Density of states near the Fermi level, lattice parameter a and Fermi velocity for crystals with the bcc structure

The table below gives the density of states near the Fermi level, lattice parameter a and Fermi velocity of 12 crystals with the bcc structure, which I calculated with PBEsol in VASP 6.6.1.

| crystal | DOS within 0.2 eV of the Fermi level (states/eV per atom) | a (Å) | mean Fermi velocity (×10⁵ m/s) |
|---|---|---|---|
| Sc | 2.524 | 3.63 | 2.3 |
| Rh | 2.012 | 3.03 | 3.4 |
| Cs | 1.266 | 6.01 | 5.4 |
| Cr | 0.688 | 2.81 | 5.4 |
| Rb | 0.886 | 5.56 | 7.3 |
| Cu | 0.305 | 2.83 | 10.9 |
| Bi | 0.643 | 3.91 | 13.7 |
| Au | 0.281 | 3.24 | 14.1 |
| Sb | 0.600 | 3.72 | 14.7 |
| As | 0.518 | 3.31 | 15.0 |
| Ga | 0.402 | 3.30 | 16.4 |
| Si | 0.455 | 3.06 | 18.1 |

The density of states near the Fermi level ranges from 0.281 states/eV per atom for Au to 2.524 states/eV per atom for Sc. Where the density of states near the Fermi level is higher, the Fermi velocity tends to be lower.

Sb and Cu go against this: Sb has the higher density of states near the Fermi level of the two (0.600 states/eV per atom against 0.305 states/eV per atom), yet its Fermi velocity is higher (14.7 ×10⁵ m/s against 10.9 ×10⁵ m/s). Another case I noted: the density of states near the Fermi level of Si is higher than that of Au (0.455 states/eV per atom and 0.281 states/eV per atom), while its Fermi velocity, at 18.1 ×10⁵ m/s, is higher than the 14.1 ×10⁵ m/s I obtained for Au.